### Calculated distance to the site's neighbours, change in volume per atom and density of states near the Fermi level of mercury-doped crystals

The table lists 9 mercury-doped crystals. For each, it gives the distance to the site's neighbours, change in volume per atom and density of states near the Fermi level. The values were calculated with r2SCAN in VASP 6.6.1.

```
crystal	crystal structure	defect	mean distance to neighbours (Å)	change in volume (%)	DOS within 0.4 eV of the Fermi level (states/eV per atom)
MgAlB4	Immm	Hg-doped, cell of 24 atoms	2.5560	5.38	0.2
Cu3PTe4	I-42m	Hg-doped, cell of 32 atoms	2.8318	2.70	0.3
Al3Ru2	I4/mmm	Hg-doped, cell of 25 atoms	2.8526	2.30	0.3
Al4NiCu	P3m1	Hg-doped, cell of 24 atoms	2.7020	2.10	0.4
Li8AlGa3Rh4	P-43m	Hg-doped, cell of 32 atoms	2.6868	2.07	0.3
Al2Pt	antifluorite	Hg-doped, cell of 24 atoms	2.6931	1.96	0.4
In2Au	antifluorite	Hg-doped, cell of 24 atoms	2.9064	0.28	0.3
In	hcp	Hg-doped, cell of 36 atoms	3.3320	-0.16	0.5
InBi	zinc blende	Hg-doped, cell of 32 atoms	2.8910	-0.25	0.2
```

Distance to the site's neighbours and change in volume per atom tended to move in opposite directions. A larger distance to the site's neighbours usually came with a smaller change in volume per atom. The tendency failed for Hg-doped Cu3PTe4 and Hg-doped Li8AlGa3Rh4. Hg-doped Cu3PTe4 had a larger distance to the site's neighbours (2.8318 Å against 2.6868 Å). But its change in volume per atom of 2.70 % was larger than the 2.07 % of Hg-doped Li8AlGa3Rh4. The 3 crystals that contain indium had a mean change in volume per atom of -0.04 %. The others averaged 2.75 %. The change in volume per atom ranged from -0.25 % for Hg-doped InBi to 5.38 % for Hg-doped MgAlB4.